**Data set on crystals of space group P-1 that contain oxygen, with band gaps**

This entry records band gaps of 8 crystals of space group P-1 that contain oxygen. The values were calculated with PBEsol, using SIESTA 5.4.2. Before these calculations, the structures had been relaxed with r2SCAN. The mean atomic mass was derived from the formula alone.

| crystal | mean atomic mass (u) | band gap (eV) |
|---|---|---|
| CuWO4 | 51.9 | 0.000 |
| Cu5As2O10 | 36.9 | 0.000 |
| NaSb3H2O9 | 35.6 | 1.814 |
| ZrHfGe2O8 | 45.2 | 2.447 |
| CaMg5W2O12 | 36.1 | 2.633 |
| NaAs3H2O9 | 26.3 | 2.929 |
| LiGaMo2O8 | 33.0 | 3.470 |
| NaP3H2O9 | 17.5 | 5.577 |

With one element moving down its group, as in NaP3H2O9 5.577 eV, NaAs3H2O9 2.929 eV, NaSb3H2O9 1.814 eV, the band gap fell every time. In most pairs of crystals, the one with the larger band gap had the lower mean atomic mass. ZrHfGe2O8 and Cu5As2O10 did not fit the tendency. ZrHfGe2O8 had the larger band gap, 2.447 eV against 0.000 eV, and still the higher mean atomic mass, 45.2 u against 36.9 u. Of the crystals listed, 3 contain sodium. Their mean band gap was 3.440 eV, that of the others 1.710 eV.